Crystals of three elements and their calculated volume per atom and density

Calculations with PBE+TS in VASP give the volume per atom and density for the 11 crystals of three elements in the table below. We include the mean atomic mass for reference. It comes from the chemical formula, not from the calculations.

| crystal | volume per atom (Å³) | mean atomic mass (u) | density (g/cm³) |
|---|---|---|---|
| BiClO (P4/nmm) | 19.8 | 87 | 7.3 |
| Sr3SnO (Pm-3m) | 24.5 | 80 | 5.4 |
| SrAuSi3 (I4mm) | 18.7 | 74 | 6.6 |
| YNi2P2 (I4/mmm) | 13.3 | 54 | 6.7 |
| RbCdF3 (cubic perovskite) | 17.0 | 51 | 5.0 |
| BaTiO3 (P4mm) | 12.5 | 47 | 6.2 |
| CaMn2P2 (P-3m1) | 15.7 | 42 | 4.5 |
| Ti3AlC (Pm-3m) | 13.6 | 37 | 4.5 |
| NaCrO2 (R-3m) | 9.6 | 27 | 4.6 |
| BPO4 (I-4) | 10.6 | 18 | 2.8 |
| NaCN (Imm2) | 13.8 | 16 | 2.0 |

As a rule of thumb, a higher density goes with a higher mean atomic mass in this table, with some exceptions. YNi2P2 and Sr3SnO go against the tendency. Although the density of YNi2P2 is higher (6.7 g/cm³ versus 5.4 g/cm³), its mean atomic mass is lower than that of Sr3SnO (54 u versus 80 u). Sr3SnO is less dense than YNi2P2 because its atoms take up more room, 24.5 Å³ per atom against 13.3 Å³. This more than makes up for their greater mass. The density ranges from 2.0 g/cm³ for NaCN up to 7.3 g/cm³ for BiClO.